## Calculated formation energy and Poisson's ratio for crystals of four elements

What you see in the table are the formation energy and Poisson's ratio of 7 crystals of four elements, calculated with SevenNet-0 using SevenNet. One caution: from calculations like these we cannot tell whether all of these crystals can be made, and some of them exist only on paper.

```
crystal,structure,formation energy (eV/atom),Poisson's ratio
VWSiN,Pmm2,-0.364,0.4169
InCuSeS,P-4,-0.466,0.3591
YAl2InN4,P-42m,-0.939,0.3273
Mg2Al3InO8,Cm,-2.640,0.3258
Al3GaAs2P2,Pm,-0.525,0.3058
ZrHf2SnO8,Pmmm,-3.044,0.3013
Hf2TiCN2,P3m1,-1.542,0.2960
```

The formation energy is highest for VWSiN (-0.364 eV/atom) and lowest for ZrHf2SnO8 (-3.044 eV/atom). If you sort by formation energy, the Poisson's ratio tends to climb along with it. It is a tendency, not a strict rule. One pair that breaks the pattern is Al3GaAs2P2 and YAl2InN4. The formation energy of Al3GaAs2P2 is -0.525 eV/atom and that of YAl2InN4 is -0.939 eV/atom, yet the Poisson's ratio of Al3GaAs2P2, 0.3058, is lower than the 0.3273 of YAl2InN4.